**The band gap and lattice thermal conductivity at 300 K of crystals that contain silicon**

This table gives calculated band gap and lattice thermal conductivity at 300 K for 17 crystals that contain silicon. The method is PBEsol, and the program is VASP.

| crystal | band gap (eV) | lattice thermal conductivity at 300 K (W/(m K)) |
|---|---|---|
| Si7SnC8 (F-43m) | 1.3 | 149.62 |
| Si3Ge (P-4m2) | 0.2 | 68.78 |
| Si4Ge (C2/m) | 0.4 | 46.41 |
| Ge2SiN4 (R3m) | 1.9 | 43.28 |
| Si2Sn (I4_1/amd) | 0.0 | 36.77 |
| Si7Sn (I-42m) | 0.3 | 33.75 |
| Si4Sn (C2/m) | 0.2 | 30.56 |
| CuSi2P3 (Imm2) | 0.0 | 26.44 |
| CrSi2 (P6_422) | 0.3 | 24.75 |
| ZrSiO4 (I4_1/amd) | 4.7 | 20.33 |
| Zn2SiGeAs4 (I-4) | 0.6 | 17.24 |
| OsSi (P2_13) | 0.5 | 15.31 |
| Si2As2O (Cmc2_1) | 1.0 | 12.50 |
| AgSi2P3 (Imm2) | 0.0 | 12.35 |
| CdSiP2 (I-42d) | 1.2 | 12.05 |
| AuSi2P3 (Imm2) | 0.0 | 7.86 |
| Ca2Si (antifluorite) | 0.5 | 7.44 |

Of all entries, Si7SnC8 shows the highest lattice thermal conductivity at 300 K and Ca2Si the lowest lattice thermal conductivity at 300 K. Knowing the lattice thermal conductivity at 300 K of a crystal here says little about its band gap.

Averaged over the 4 crystals that contain tin, the lattice thermal conductivity at 300 K is 62.68 W/(m K). For the remaining crystals it is 24.21 W/(m K). In the series CuSi2P3 26.44 W/(m K), AgSi2P3 12.35 W/(m K), AuSi2P3 7.86 W/(m K), only one element changes, moving down its group, and each step lowers the lattice thermal conductivity at 300 K.

Compared with measured band gaps, those from PBEsol are usually too small.